Using UPET 0.3.1 at the PET-OMat-S+D3(BJ) level, we computed the Young's modulus, maximum zone-centre phonon frequency without LO shift and bulk modulus of 14 crystals that contain bromine. The table collects these results.

```
crystal            Young's modulus (GPa)  max. phonon at Γ, no LO shift (cm⁻¹)  bulk modulus (GPa)
Cs2BrCl (R-3m)                        15                                 113.2               12.47
SnPbBr6 (R3)                          15                                 195.5               12.31
NbBiBr8 (C2/m)                        15                                 276.1               12.03
Cs3BrCl2 (Immm)                       16                                 114.8               13.46
Cs3La3Si2Br4 (Cc)                     19                                 296.3               19.06
Cs2SrZnBr6 (I4/m)                     20                                 171.9               23.50
CaCdBr4 (C2/m)                        21                                 219.8               17.06
Cd2AsBr (R3m)                         23                                 211.6               28.45
Cd4PTe2Br (Pmm2)                      27                                 327.8               32.15
Mg2PBr (R3m)                          29                                 413.6               32.27
NbSeSBr2 (P-1)                        41                                 467.1               27.44
TiPBr (P3m1)                          57                                 378.3               35.84
Ti2BrN2Cl (Pmm2)                      83                                 633.4               47.39
Ti4BrN4Cl3 (Fmm2)                     86                                 779.9               47.77
```

No crystal in the table exceeds Ti4BrN4Cl3 in maximum zone-centre phonon frequency without LO shift (779.9 cm⁻¹), and none falls below Cs2BrCl (113.2 cm⁻¹). Compare the Young's modulus with the maximum zone-centre phonon frequency without LO shift: where one is higher, the other is usually higher too.

A counterexample is found in Cs2SrZnBr6 and NbBiBr8: 20 GPa against 15 GPa in Young's modulus, so Cs2SrZnBr6 has the higher Young's modulus, but 171.9 cm⁻¹ against 276.1 cm⁻¹ in maximum zone-centre phonon frequency without LO shift, so its maximum zone-centre phonon frequency without LO shift is lower. The 3 crystals that contain titanium have a mean maximum zone-centre phonon frequency without LO shift of 597.2 cm⁻¹, the others one of 255.2 cm⁻¹.